The table lists the band gaps of 13 crystals that contain zirconium, calculated with PBE0@PBE in GPAW 26.7.0. All structures used here had previously been relaxed with PBEsol. The mean atomic mass given for each crystal follows from its formula alone.

```
crystal     structure  band gap (eV)  mean atomic mass (u)
Zr3HfSe8         Amm2          1.711                    90
Ba2ZrHfO6        I4/m          5.904                    64
BaZr2PbO6        Amm2          5.862                    62
BaSrZrHfO6     P4/nmm          5.971                    59
Zr3HfS8         P-43m          2.787                    59
Sr2ZrHfO6      P4/mmm          6.075                    54
Zr2SiPbO8       I-4m2          4.600                    45
Zr5SiN8         F-43m          2.547                    43
Zr3GeO8          C2/m          4.838                    40
ZrGeO4         I4_1/a          6.753                    38
ZrSiC2             Cm          1.673                    36
Zr2SiGeO8        Cmmm          3.944                    34
Na2ZrMoO6          R3          4.510                    33
```

In this table there is no clear relation between the mean atomic mass and the band gap. The band gap is largest for ZrGeO4, at 6.753 eV, and smallest for ZrSiC2, at 1.673 eV. Splitting the table, the 9 crystals that contain oxygen give a mean band gap of 5.384 eV, while the others give 2.179 eV.